Computed band gaps for crystals that contain silicon

We calculated the band gaps of 9 crystals that contain silicon with PBEsol in GPAW and list the results below. Structural relaxation preceded these calculations and used r2SCAN. The mean atomic mass is not a calculated result but follows directly from the chemical formula.

| crystal | mean atomic mass (u) | band gap (eV) |
|---|---|---|
| Pt3IrSi4 (Cm) | 111.22 | 0.000 |
| SiGe3 (P-4m2) | 61.49 | 0.280 |
| ZrSiS (P4/nmm) | 50.46 | 0.000 |
| SiGe (Ama2) | 50.36 | 0.357 |
| ZrTiV2Si4 (Pm) | 44.16 | 0.000 |
| MoSiC2 (P3m1) | 37.01 | 0.000 |
| HfSi2GeO8 (Pm) | 36.27 | 1.700 |
| SiGeO4 (P2_1) | 27.45 | 4.650 |
| SiC (P-6m2) | 20.05 | 0.684 |

Ordered by band gap, the crystals fall roughly into the reverse order of mean atomic mass. SiGe3 is an exception: its band gap is larger than that of ZrTiV2Si4 (0.280 eV against 0.000 eV), yet its mean atomic mass is higher (61.49 u against 44.16 u). Crystals that contain germanium, 4 in number, average 1.747 eV in band gap, while the remainder average 0.137 eV.